Listed below are the substitution energy, distance to the site's neighbours and maximum gap near the Fermi level of 8 point defects in crystals that contain silicon, as calculated in GPAW with r2SCAN.

| crystal | crystal structure | defect | substitution energy (eV) | mean distance to neighbours (Å) | max. gap near the Fermi level (eV) |
|---|---|---|---|---|---|
| K2SiF6 | Fm-3m | Cs-doped, cell of 36 atoms | 0.191 | 3.020 | 8.46 |
| SrSiO3 | cubic perovskite | Ca-doped, cell of 40 atoms | -0.340 | 2.560 | 3.83 |
| SiC | wurtzite | B-doped, cell of 36 atoms | 2.510 | 1.940 | 2.31 |
| HfSiC2 | R3m | Ga-doped, cell of 28 atoms | 1.610 | 2.155 | 1.62 |
| Si2GeN4 | Imma | C-doped, cell of 28 atoms | 3.801 | 1.946 | 0.98 |
| Si7Ge | Pm | As-doped, cell of 32 atoms | 0.500 | 2.434 | 0.45 |
| SiGe | wurtzite | Bi-doped, cell of 36 atoms | 1.787 | 2.652 | 0.37 |
| Si5Ge2 | Imm2 | P-doped, cell of 28 atoms | 0.326 | 2.349 | 0.34 |

The distance to the site's neighbours ranges from 1.940 Å for B-doped SiC to 3.020 Å for Cs-doped K2SiF6. Crystals with a higher substitution energy tend to have a smaller distance to the site's neighbours, although the relation is not strict. The tendency does not hold for Bi-doped SiGe and P-doped Si5Ge2. The substitution energy is 1.787 eV for Bi-doped SiGe and 0.326 eV for P-doped Si5Ge2, but the distance to the site's neighbours of Bi-doped SiGe, 2.652 Å, is larger than the 2.349 Å of P-doped Si5Ge2. The defect energies refer to neutral defects, with atoms exchanged with the pure elements.